**Comparing lattice parameter c and volume per atom in crystals with the hcp structure**

What the table holds is the lattice parameter c and volume per atom of 6 crystals with the hcp structure, and every value comes from a vdW-DF2 calculation run in SIESTA 5.4.2.

```
crystal  c (Å)  volume per atom (Å³)
Sc       5.206                25.073
Zr       5.266                24.636
Hf       5.128                23.225
Mg       5.180                22.858
Li       4.951                19.573
Ti       4.721                18.074
```

If we look down the lattice parameter c column, Zr has the largest lattice parameter c, 5.266 Å, while Ti has the smallest lattice parameter c, 4.721 Å. Most of the time, the crystal with the larger volume per atom is also the one with the larger lattice parameter c. Take Sc and Zr, though. The volume per atom of Sc is larger, 25.073 Å³ to 24.636 Å³, but its lattice parameter c, at 5.206 Å, is smaller than the 5.266 Å of Zr.